Films with (001) faces: mean nearest-neighbour distance and surface energy from calculation

For 10 films with (001) faces, the mean nearest-neighbour distance and surface energy were calculated with CHGNet 0.3.0 in the chgnet package, and the table gathers the results.

```
crystal     crystal structure    film  mean nearest-neighbour distance (Å)  surface energy (J/m²)
MoB(001)                 Cmcm   4.6 Å                               2.0640                  2.360
Co2Si(001)               Pnma   3.5 Å                               2.3111                  1.964
SiO2(001)            P4_12_12   8.9 Å                               1.5955                  1.855
NbPS(001)                Immm   6.0 Å                               2.4924                  1.048
RhGe(001)                Pnma  16.1 Å                               2.4903                  0.790
TiAl4(001)               Immm  14.0 Å                               2.7593                  0.702
Sn(001)                   fcc   9.5 Å                               3.2593                  0.204
PbF2(001)                Pnma   3.9 Å                               2.3468                  0.141
In(001)                I4/mmm   9.1 Å                               3.1728                  0.109
PbS(001)            rock salt  12.1 Å                               2.8547                  0.098
```

At the top stands MoB(001), whose surface energy of 2.360 J/m² is the highest in the table. At the other end lies PbS(001), at 0.098 J/m². In most rows, surface energy and mean nearest-neighbour distance pull in opposite directions: a higher surface energy usually comes with a smaller mean nearest-neighbour distance. One pair that goes against it is NbPS(001) and PbF2(001). Although NbPS(001) has the higher surface energy, 1.048 J/m² compared with 0.141 J/m², its mean nearest-neighbour distance of 2.4924 Å is larger than the 2.3468 Å of PbF2(001).